# C-axis phonon-limited resistivity at 300 K, Debye temperature and minimum optical phonon frequency of crystals that contain zirconium

Each of the 10 crystals that contain zirconium in the table was calculated with PBEsol in the unnamed plane-wave code, and the table gives the resulting c-axis phonon-limited resistivity at 300 K, Debye temperature and minimum optical phonon frequency.

| crystal | structure | c-axis phonon-limited resistivity at 300 K (μΩ cm) | elastic Debye temperature (K) | min. optical phonon at Γ (cm⁻¹) |
|---|---|---|---|---|
| ZrAl2W3C2 | P3m1 | 369 | 460.7 | 63.61 |
| ZrAlWC | P6_3mc | 104 | 487.7 | 65.19 |
| ZrNb2MoN4 | P-6m2 | 236 | 676.5 | 105.20 |
| Zr3HfN4 | P-6m2 | 7 | 621.8 | 107.23 |
| ZrVWC2 | R3m | 21 | 551.0 | 118.75 |
| Zr3Al3Cu2Rh | P-62m | 41 | 421.0 | 127.48 |
| Zr2NbCN2 | P3m1 | 23 | 704.8 | 142.86 |
| ZrHfTi2N4 | I-4m2 | 22 | 687.9 | 148.57 |
| YZrN2 | R-3m | 11 | 681.1 | 161.83 |
| ZrTiC2 | P4/mmm | 21 | 792.9 | 248.15 |

Of all the entries, ZrTiC2 reaches the highest minimum optical phonon frequency and ZrAl2W3C2 the lowest, with 248.15 cm⁻¹ and 63.61 cm⁻¹ respectively. There is a general tendency for a higher minimum optical phonon frequency to go with a higher Debye temperature. The tendency does not hold for Zr3Al3Cu2Rh and ZrNb2MoN4. Although the minimum optical phonon frequency of Zr3Al3Cu2Rh is higher (127.48 cm⁻¹ compared with 105.20 cm⁻¹), its Debye temperature of 421.0 K is lower than the 676.5 K of ZrNb2MoN4. Likewise, YZrN2 has the higher minimum optical phonon frequency when set against Zr2NbCN2, at 161.83 cm⁻¹ versus 142.86 cm⁻¹, while its Debye temperature, at 681.1 K, is lower than the 704.8 K of Zr2NbCN2.